### The maximum gap near the Fermi level and distance to the site's neighbours of point defects in crystals that contain rubidium

This table gives calculated maximum gap near the Fermi level and distance to the site's neighbours for 11 point defects in crystals that contain rubidium. The method is r2SCAN, and the program is the unnamed code.

| crystal | crystal structure | defect | max. gap near the Fermi level (eV) | mean distance to neighbours (Å) |
|---|---|---|---|---|
| RbAu | CsCl type | Cd-doped, cell of 32 atoms | 0.48 | 3.71 |
| Cs2RbF3 | Fmmm | Se-doped, −1.2% biaxial strain in the (110) plane, cell of 30 atoms | 3.49 | 3.29 |
| RbLaS2 | R-3m | P-doped, cell of 28 atoms | 1.60 | 2.99 |
| RbCa2AsSe | I-4m2 | Br-doped, cell of 25 atoms | 0.56 | 2.89 |
| RbMgF3 | cubic perovskite | 25% Sr | 7.63 | 2.79 |
| RbLuSO | R3m | Cl-doped, cell of 28 atoms | 2.79 | 2.76 |
| Rb5CuSe3 | P-62m | Te-doped, cell of 27 atoms | 0.65 | 2.67 |
| Rb3Cr2Cl9 | P6_3/mmc | Re-doped, cell of 28 atoms | 0.62 | 2.40 |
| RbScO2 | P6_3/mmc | 12.5% Ca, −4.5% biaxial strain in the (0001) plane | 3.89 | 2.25 |
| Rb3As5O9 | P31m | Si-doped, cell of 34 atoms | 2.33 | 1.64 |
| Rb2MnCl6 | Fm-3m | O-doped, cell of 36 atoms | 0.88 | 1.64 |

RbMgF3 with 25% Sr has the largest maximum gap near the Fermi level in the table, 7.63 eV, and Cd-doped RbAu has the smallest, at 0.48 eV. No clear connection between the maximum gap near the Fermi level and the distance to the site's neighbours appears among these crystals.